**Crystals of space group R3: minimum direct gaps**

For 7 crystals of space group R3, we calculated the minimum direct gaps with PBEsol in FLEUR, and the results are listed in the table. One column is not a result of the calculations at all: the mean atomic mass is given by the formula.

```
crystal,mean atomic mass (u),minimum direct gap (eV)
SrZnSn2O6,48.6,1.869
Li2HfMoO6,38.4,3.184
LuGaO3,58.5,3.192
Sc2AlInO6,32.8,3.833
ScGaO3,32.5,4.049
Sc3GaO6,30.1,4.399
Lu2MgHfO6,64.9,4.480
```

If we sort the table by minimum direct gap, Lu2MgHfO6 comes out on top with 4.480 eV and SrZnSn2O6 at the bottom with 1.869 eV. If you look for a link between minimum direct gap and mean atomic mass in these data, you will not find a clear one. The 3 crystals that contain scandium have a mean minimum direct gap of 4.094 eV. For the others the mean is 3.181 eV. The minimum direct gap hardly differs between Li2HfMoO6 (3.184 eV) and LuGaO3 (3.192 eV). The mean atomic mass, on the other hand, does: 38.4 u against 58.5 u.